For 7 films with (010) faces that contain cobalt, we calculated the surface energy, maximum atomic spin moment, mean nearest-neighbour distance and density of states near the Fermi level with PBEsol, running GPAW 26.7.0. Here is what came out.

```
crystal        crystal structure    film  surface energy (J/m²)  max. spin moment of an atom (μB)  mean nearest-neighbour distance (Å)  DOS within 0.2 eV of the Fermi level (states/eV per atom)
AlCo2Ir(010)                Immm   8.2 Å                    2.1                               1.6                                 2.46                                                       1.08
MnCoSi(010)                 Pnma   5.4 Å                    2.7                               3.2                                 2.30                                                       0.75
Co2Ge(010)                  Pnma   7.6 Å                    2.1                               1.3                                 2.35                                                       1.11
FeCoB2(010)               Pmc2_1   3.9 Å                    3.3                               2.3                                 1.86                                                       0.93
InCoAuBi(010)             Pmn2_1  21.3 Å                    1.0                               0.8                                 2.64                                                       0.69
FeCo(010)                 P2_1/m  11.8 Å                    2.7                               2.7                                 2.38                                                       0.96
FeCoB(010)                  Ima2   5.0 Å                    3.6                               2.5                                 1.99                                                       0.91
```

At the top end of the mean nearest-neighbour distance column is InCoAuBi(010) (2.64 Å), and at the bottom end is FeCoB2(010) (1.86 Å). On the whole, the mean nearest-neighbour distance goes down as the surface energy goes up, although some crystals may not fit the trend. A case that breaks the pattern is FeCo(010) next to Co2Ge(010). Its surface energy is higher, 2.7 J/m² compared with 2.1 J/m², and still its mean nearest-neighbour distance is larger, 2.38 Å compared with 2.35 Å.